Calculated with PET-OMat-S in UPET 0.3.1, the bulk modulus and mean nearest-neighbour distance of 8 crystals of space group Cm that contain sulfur are collected in the table below.

\begin{tabular}{lrr}
\hline
crystal & bulk modulus (GPa) & mean nearest-neighbour distance (Å) \\
\hline
GaInS3 & 23.37 & 2.3146 \\
Zn2Cd3Se2S3 & 53.69 & 2.4514 \\
Zn2Hg3Se2S3 & 51.56 & 2.4559 \\
Zn2CdHg3Te3S3 & 43.20 & 2.5286 \\
Zn7Hg2Te6S3 & 44.71 & 2.5431 \\
Hg2SeS & 44.67 & 2.6326 \\
Cd6Te2SeS3 & 44.17 & 2.6448 \\
Pb4Se3S5 & 26.55 & 2.7497 \\
\hline
\end{tabular}

Across this set, the mean nearest-neighbour distance does not follow the bulk modulus in any clear way. Among these crystals, Pb4Se3S5 has the largest mean nearest-neighbour distance, at 2.7497 Å, while GaInS3 has the smallest, at 2.3146 Å.